The table lists Fermi velocity and volume per atom for 9 crystals of two elements, calculated with PBEsol in GPAW. The column of mean atomic mass follows directly from each formula.

| crystal | structure | mean Fermi velocity (×10⁵ m/s) | mean atomic mass (u) | volume per atom (Å³) |
|---|---|---|---|---|
| CdAg | CsCl type | 14.6 | 110 | 18.0 |
| BiSb | NiAs type | 7.4 | 165 | 31.5 |
| CoN | zinc blende | 5.0 | 36 | 9.3 |
| NbAg | P4/nmm | 3.9 | 100 | 17.2 |
| PbS | P4_2/mmc | 3.8 | 120 | 30.4 |
| CoPd | R-3m | 3.6 | 83 | 12.8 |
| NbGa3 | I4/mmm | 3.6 | 76 | 15.5 |
| MgNb3 | Cu3Au type | 3.4 | 76 | 17.8 |
| TiCu | WC type | 2.9 | 56 | 13.8 |

Volume per atom ranges from 9.3 Å³ for CoN to 31.5 Å³ for BiSb. A higher mean atomic mass tends to go with a larger volume per atom. Compare CoPd with NbGa3. With 83 u, CoPd has the higher mean atomic mass (against 76 u), yet its volume per atom of 12.8 Å³ is smaller than the 15.5 Å³ of NbGa3.